For this report, the mean nearest-neighbour distance, basal-plane product of resistivity and mean free path and density of 12 crystals that contain rhenium were calculated with PBEsol using VASP 6.6.1, and the results are collected in the following table.

| crystal | mean nearest-neighbour distance (Å) | basal-plane product of resistivity and mean free path (×10⁻¹⁶ Ω m²) | density (g/cm³) |
|---|---|---|---|
| ReB2 (P6_3/mmc) | 1.9547 | 17.32 | 12.74 |
| Ga2Re (P6_3/mmc) | 2.4872 | 17.20 | 11.40 |
| ReP2 (P6_3/mmc) | 2.4081 | 12.48 | 8.92 |
| AlRe2 (I4/mmm) | 2.6258 | 11.13 | 15.67 |
| TiTaRe2 (P4mm) | 2.6981 | 9.49 | 16.22 |
| ReB2 (R-3m) | 1.9131 | 8.64 | 12.99 |
| Ta2Re3 (R-3m) | 2.7165 | 8.20 | 19.49 |
| ReC2 (P6_3/mmc) | 2.1155 | 7.02 | 12.23 |
| Pt3Re (I4/mmm) | 2.7314 | 6.59 | 21.75 |
| NbRe2 (CdI2 type) | 2.7081 | 5.41 | 16.70 |
| NbRe2 (I4/mmm) | 2.7206 | 5.41 | 16.61 |
| NiPt2Re (P4/mmm) | 2.6827 | 5.00 | 19.15 |

At 17.32 ×10⁻¹⁶ Ω m², the basal-plane product of resistivity and mean free path of ReB2 (P6_3/mmc) is the largest in the table, whereas NiPt2Re has the smallest basal-plane product of resistivity and mean free path, with 5.00 ×10⁻¹⁶ Ω m². There is a tendency in the table for a higher density to go together with a smaller basal-plane product of resistivity and mean free path, even if not every crystal fits it.

When AlRe2 and ReC2 are compared, the tendency is reversed: AlRe2 has the higher density, 15.67 g/cm³ against 12.23 g/cm³, yet its basal-plane product of resistivity and mean free path is larger, 11.13 ×10⁻¹⁶ Ω m² against 7.02 ×10⁻¹⁶ Ω m². With a density of 12.74 g/cm³, ReB2 (P6_3/mmc) is very close to ReB2 (R-3m) at 12.99 g/cm³, yet the basal-plane product of resistivity and mean free path of ReB2 (P6_3/mmc) is 17.32 ×10⁻¹⁶ Ω m² compared with 8.64 ×10⁻¹⁶ Ω m² for ReB2 (R-3m).